# Table of volume per atom and elastic constant C44 for crystals that contain calcium

This table holds volume per atom and elastic constant C44 for 6 crystals that contain calcium, each obtained from PET-OMAD-S+D3(BJ) calculations run in UPET 0.3.1.

| crystal | structure | volume per atom (Å³) | C44 (GPa) |
|---|---|---|---|
| CaCl2 | fluorite | 23.352 | 7 |
| Ca2BrCl3 | P-6m2 | 33.089 | 4 |
| Ca3Ag3Sb2As | P-62m | 21.601 | 46 |
| SrCaAsBr | P4/mmm | 27.041 | 17 |
| SrCaPBr | P4/mmm | 26.029 | 20 |
| CaTiO3 | cubic perovskite | 11.104 | 97 |

Where the elastic constant C44 is higher, the volume per atom is usually smaller. The trend breaks for SrCaAsBr and CaCl2. Although the elastic constant C44 of SrCaAsBr is higher, at 17 GPa against 7 GPa, its volume per atom of 27.041 Å³ is larger than the 23.352 Å³ of CaCl2. The elastic constant C44 is highest for CaTiO3 at 97 GPa and lowest for Ca2BrCl3 at 4 GPa.